For 10 crystals of space group R3m, the elastic constant C44, shear modulus, density and elastic constant C11 were calculated with PBE+D3(BJ) in the unnamed code and collected in the table below.

| crystal | C44 (GPa) | shear modulus (GPa) | density (g/cm³) | C11 (GPa) |
|---|---|---|---|---|
| KYI2F2 | 10.3 | 7.4 | 4.278 | 35.07 |
| Ga2In2Te3S | 13.1 | 16.1 | 5.407 | 62.59 |
| LuTlAsCl | 7.0 | 13.5 | 7.253 | 67.52 |
| InS | 11.2 | 16.8 | 4.652 | 75.15 |
| ScSbTe2S | 22.6 | 22.4 | 5.531 | 78.26 |
| BiSbS3 | 23.7 | 24.6 | 5.771 | 97.31 |
| Zn2NCl | 5.0 | 17.6 | 4.527 | 138.91 |
| ZrTiTe2N | 13.4 | 23.8 | 7.022 | 149.99 |
| MoTeS | 24.1 | 40.6 | 6.942 | 179.87 |
| ZnSiN2 | 75.1 | 92.0 | 4.809 | 328.21 |

Where the elastic constant C11 was higher, the shear modulus was mostly higher too. LuTlAsCl and Ga2In2Te3S did not fit this. The elastic constant C11 of LuTlAsCl was higher (67.52 GPa against 62.59 GPa), but its shear modulus, 13.5 GPa, was lower than the 16.1 GPa of Ga2In2Te3S. The shear modulus was highest for ZnSiN2 and lowest for KYI2F2, with values of 92.0 GPa and 7.4 GPa.